Table of in-plane Young's modulus, band gap and mean nearest-neighbour distance for single layers

This entry collects in-plane Young's modulus, band gap and mean nearest-neighbour distance of 7 single layers, each obtained with r2SCAN+rVV10 in VASP 6.6.1.

```
crystal  in-plane Young's modulus (N/m)  band gap (eV)  mean nearest-neighbour distance (Å)
MoSeS                             122.6           1.66                               2.4483
MoSe2                             113.2           1.57                               2.5297
MoTe2                              84.9           1.17                               2.7228
ReSeS                              76.7           0.00                               2.4357
TaTe2                              71.6           0.00                               2.8006
NbTe2                              64.4           0.00                               2.8122
CdI2                               26.5           2.89                               3.0015
```

For the 3 crystals that contain tellurium, the mean band gap comes to 0.39 eV, while the other crystals give 1.53 eV. No clear link between in-plane Young's modulus and band gap appears among these crystals.